Calculated maximum atomic spin moment and mean nearest-neighbour distance of films that contain iron

The following values of maximum atomic spin moment and mean nearest-neighbour distance were obtained from PBEsol calculations in VASP for 10 films that contain iron.

```
crystal          crystal structure                     film  max. spin moment of an atom (μB)  mean nearest-neighbour distance (Å)
FeNiPt2(110)                  Pmmm                    6.5 Å                              3.09                                 2.58
Al4FeCo(001)                     –  13 Å, Fe at the surface                              2.29                                 2.46
FeCu(110)                   P4/mmm                    8.7 Å                              2.88                                 2.44
Fe4Ni(110)                    I4/m                   13.3 Å                              2.92                                 2.41
FeNi4(100)                    C2/m                   10.7 Å                              2.74                                 2.41
TiZnFe2Sb2(110)                  –   8 Å, Zn at the surface                              1.16                                 2.40
FeCo4(001)                    C2/m                    5.3 Å                              2.43                                 2.38
FeCo(10-10)                   R-3m                    5.7 Å                              2.85                                 2.38
Fe2Co(100)                    Fmmm                    4.2 Å                              2.92                                 2.36
Fe2CoO3(001)                     –  13 Å, Fe at the surface                              3.64                                 2.07
```

Knowing the mean nearest-neighbour distance of a crystal in this table gives no clear indication of its maximum atomic spin moment. Although the mean nearest-neighbour distance of TiZnFe2Sb2(110) (2.40 Å) is close to that of FeCo4(001) (2.38 Å), their maximum atomic spin moment differs clearly: 1.16 μB against 2.43 μB.